## Crystals that contain silver: mean nearest-neighbour distance and density

Here are calculated values for 10 crystals that contain silver, covering mean nearest-neighbour distance and density, obtained with PBE using VASP 6.6.1. The mean atomic mass given in the table is derived from the formula alone.

```
crystal              mean nearest-neighbour distance (Å)  density (g/cm³)  mean atomic mass (u)
LaMgAg2 (Heusler)                                   3.15            6.565                  94.7
Sc2AgSn (F-43m)                                     3.05            5.997                  79.1
AgCl (CsCl type)                                    2.97            5.909                  71.7
BaAgAs (P6_3/mmc)                                   2.96            6.254                 106.7
InAg (P-3m1)                                        2.96            8.339                 111.3
SrAgAu4 (Cmmm)                                      2.92           12.404                 163.9
Ag2Au (CdI2 type)                                   2.92           12.809                 137.6
Ag2S (Cmcm)                                         2.44            6.082                  82.6
AlAgS2 (P3m1)                                       2.43            4.428                  49.7
NaTa2Ag3Sb2O12 (R3)                                 2.08            7.745                  57.2
```

Looking at the density, the extremes are Ag2Au at 12.809 g/cm³ and AlAgS2 at 4.428 g/cm³. Crystals with a higher density tend to have a higher mean atomic mass as well, though the trend is not strict. The trend breaks for NaTa2Ag3Sb2O12 relative to Ag2S, where a higher density (7.745 g/cm³ rather than 6.082 g/cm³) comes with a mean atomic mass that is lower, namely 57.2 u rather than 82.6 u. What makes Ag2S the less dense crystal, despite its heavier atoms, is its volume per atom of 22.55 Å³, compared with 12.26 Å³ for NaTa2Ag3Sb2O12. Since density is mean atomic mass over volume per atom, the larger volume is the reason.